## Calculated minimum direct gap and effective electron mass of crystals of space group I-42m

Using mBJ in VASP 6.6.1, the minimum direct gap and effective electron mass were calculated for 11 crystals of space group I-42m, and these values make up the table below. All calculations were done on structures that had previously been relaxed with PBEsol.

| crystal | minimum direct gap (eV) | electron mass (mₑ) |
|---|---|---|
| SrZr2PbO6 | 4.29 | 0.809 |
| HfTiSn2O8 | 3.88 | 0.629 |
| SrZrAl2O6 | 3.88 | 1.408 |
| ScHf2AgO6 | 3.68 | 2.165 |
| ScAl2InO6 | 3.49 | 0.783 |
| K2GaInSe4 | 3.08 | 0.451 |
| Rb2GaInSe4 | 3.05 | 0.464 |
| Cs2GaInSe4 | 2.94 | 0.474 |
| RbLaSn2O6 | 2.76 | 0.353 |
| Cs2HgSnTe4 | 1.46 | 0.360 |
| GaInTl2Se4 | 1.06 | 0.462 |

At 2.165 mₑ, the effective electron mass of ScHf2AgO6 is the largest in the table, whereas RbLaSn2O6 has the smallest effective electron mass, with 0.353 mₑ. Crystals with a larger effective electron mass tend to have a larger minimum direct gap as well, although this is a general tendency and not a strict rule. ScHf2AgO6 does not follow this trend, however: its effective electron mass is larger than that of SrZr2PbO6 (2.165 mₑ against 0.809 mₑ), yet its minimum direct gap, 3.68 eV, is smaller than the 4.29 eV of SrZr2PbO6. This is not the only exception, as the values for Cs2GaInSe4 and K2GaInSe4 show too: at 0.474 mₑ, the effective electron mass of Cs2GaInSe4 is larger than the 0.451 mₑ of K2GaInSe4, but the minimum direct gap of Cs2GaInSe4, 2.94 eV, is smaller than the 3.08 eV of K2GaInSe4. In the series K2GaInSe4 0.451 mₑ, Rb2GaInSe4 0.464 mₑ, Cs2GaInSe4 0.474 mₑ, only one element changes as it moves down a group of the periodic table, and the effective electron mass rises at each step.